A table of crystals that contain carbon and their band gaps

This table collects 7 crystals that contain carbon together with their band gaps. The values come from calculations with PBE, run in PySCF. Keep in mind that the structures were first relaxed with PBEsol, and only then were the values calculated with another method. You do not need a calculation for the mean atomic mass: it comes straight from the formula.

| crystal | structure | mean atomic mass (u) | band gap (eV) |
|---|---|---|---|
| Cs2PtC2 | P-3m1 | 96.98 | 1.3 |
| Rb2PtC2 | P-3m1 | 78.01 | 1.1 |
| SnC | P6_3mc | 65.36 | 1.7 |
| Rb4CuIrC4 | P-3m1 | 64.57 | 0.5 |
| K2PtC2 | P-3m1 | 59.46 | 0.9 |
| NbSiC2 | P6_3mc | 36.25 | 0.0 |
| TaSi5C6 | P3m1 | 32.79 | 0.0 |

Look at the series K2PtC2 0.9 eV, Rb2PtC2 1.1 eV, Cs2PtC2 1.3 eV. Only one element is swapped, each time for the next one down its group, and the band gap goes up every time. Crystals with a higher mean atomic mass mostly have a larger band gap as well. The trend is not followed by Cs2PtC2 and SnC. The mean atomic mass of Cs2PtC2 is higher (96.98 u, against 65.36 u for SnC), while the band gap of Cs2PtC2, at 1.3 eV, is smaller than the 1.7 eV of SnC. With PBE, calculated band gaps are usually smaller than the measured ones.